For 13 point defects in crystals that contain oxygen, the table gives the maximum atomic spin moment and maximum gap near the Fermi level as calculated with PBEsol in VASP. Structures were not relaxed with the method used here but earlier, with PBE.

```
crystal	crystal structure	defect	max. spin moment of an atom (μB)	max. gap near the Fermi level (eV)
SiO2	P1	Al-doped, cell of 48 atoms	0.28	5.442
MgSiO3	Imm2	B-doped, cell of 30 atoms	0.14	4.129
Zr3HfO8	I-42m	Y-doped, cell of 24 atoms	0.10	4.050
LiNbO3	R3c	Li vacancy, cell of 39 atoms	0.09	3.245
Ba2LaTaO6	R-3	8.33% N	0.50	2.197
TiO2	P3_121	Ti vacancy, cell of 26 atoms	0.38	2.038
Li6MoGeO8	P2	12.5% F	0.77	1.480
LaTaO4	Cmc2_1	P-doped, cell of 24 atoms	0.30	1.407
Sc2GaInO6	Cm	N-doped, cell of 30 atoms	0.55	1.387
GeSnO4	Cmmm	Ge vacancy, cell of 23 atoms	0.47	1.151
ScGaIn2O6	R3	Pb-doped, cell of 40 atoms	0.18	1.139
Li2MgMn3O8	R-3m	H interstitial, cell of 29 atoms	2.69	0.720
NiO	R-3m	Cu-doped, cell of 28 atoms	1.29	0.256
```

The maximum atomic spin moment ranges from 0.09 μB for the Li vacancy in LiNbO3 to 2.69 μB for the H interstitial in Li2MgMn3O8. On the whole, the maximum gap near the Fermi level is smaller where the maximum atomic spin moment is larger. The tendency does not hold for Ba2LaTaO6 with 8.33% N and Pb-doped ScGaIn2O6: Ba2LaTaO6 with 8.33% N has the larger maximum atomic spin moment, 0.50 μB against 0.18 μB, but a larger maximum gap near the Fermi level, 2.197 eV against 1.139 eV. A mean maximum atomic spin moment of 1.18 μB is found for the 3 crystals that contain lithium, and one of 0.42 μB for the others.